Crystals of four elements compared by Young's modulus and minimum optical phonon frequency

Here we compare 11 crystals of four elements by their Young's modulus and minimum optical phonon frequency. The values are not measured but calculated, with PET-OMAD-S in UPET 0.3.1.

| crystal | structure | Young's modulus (GPa) | min. optical phonon at Γ (cm⁻¹) |
|---|---|---|---|
| Sr2ScAsO6 | P4/mmm | 221 | −212.8 |
| ZrW2MoN4 | P2/m | 474 | −180.3 |
| Mg3Cd2Se2S3 | R3m | 41 | 28.1 |
| Lu4Sb2AsP | P2/m | 56 | 32.1 |
| MgCd2Se2S | Imm2 | 40 | 40.8 |
| Sc2Pb2P2C | P-6m2 | 40 | 41.6 |
| CaLaCu4Ge4 | C2/m | 108 | 42.0 |
| ScTaIn2As2 | F222 | 141 | 54.5 |
| LuYBiAs | R3m | 73 | 85.0 |
| ScAlInN3 | P3m1 | 302 | 132.9 |
| AlAgPtRu | F-43m | 148 | 140.3 |

No crystal in the table exceeds AlAgPtRu in minimum optical phonon frequency, which reaches 140.3 cm⁻¹ there, and none falls below Sr2ScAsO6, at −212.8 cm⁻¹. Ordering the crystals by Young's modulus does not bring any evident order to their minimum optical phonon frequency.

Readers should take any negative value among these phonon frequencies to be an imaginary frequency. Its presence means that this form of the structure is not stable. It should be borne in mind that such calculations say nothing about whether each of these crystals can be prepared. Some are known only on paper.